### Formation energy, volume per atom and density of crystals that contain zinc

The table below lists the formation energy, volume per atom and density of 9 crystals that contain zinc, calculated with SevenNet-l3i5 in SevenNet 0.13.0. Note on the columns: the mean atomic mass is obtained from the formula, not from the calculations.

| crystal | structure | formation energy (eV/atom) | volume per atom (Å³) | density (g/cm³) | mean atomic mass (u) |
|---|---|---|---|---|---|
| MgZnCd4N4 | P4/mmm | 0.40 | 15.5 | 6.38 | 60 |
| Zn2Cd2TeS3 | Pmmm | −0.35 | 21.1 | 5.70 | 72 |
| ZnCdTe2 | P3m1 | −0.45 | 33.0 | 5.44 | 108 |
| Zn2Cd3Se2S3 | R3m | −0.68 | 25.2 | 4.76 | 72 |
| Zn3SeS2 | P3m1 | −0.77 | 21.4 | 4.39 | 57 |
| Zn5CuO6 | P-4m2 | −1.24 | 12.3 | 5.47 | 41 |
| MgZnGe2O6 | C2/c | −1.85 | 11.6 | 4.72 | 33 |
| Zn2SiO4 | Pbam | −1.85 | 9.5 | 5.55 | 32 |
| Mg2Zn3O5 | R3m | −1.90 | 12.3 | 4.37 | 32 |

As a rule, though not without exception, a crystal with a larger volume per atom also has a higher mean atomic mass. Compare Mg2Zn3O5 and MgZnGe2O6: the volume per atom is 12.3 Å³ for Mg2Zn3O5 and 11.6 Å³ for MgZnGe2O6, so Mg2Zn3O5 has the larger volume per atom. Its mean atomic mass, however, is lower: 32 u against 33 u.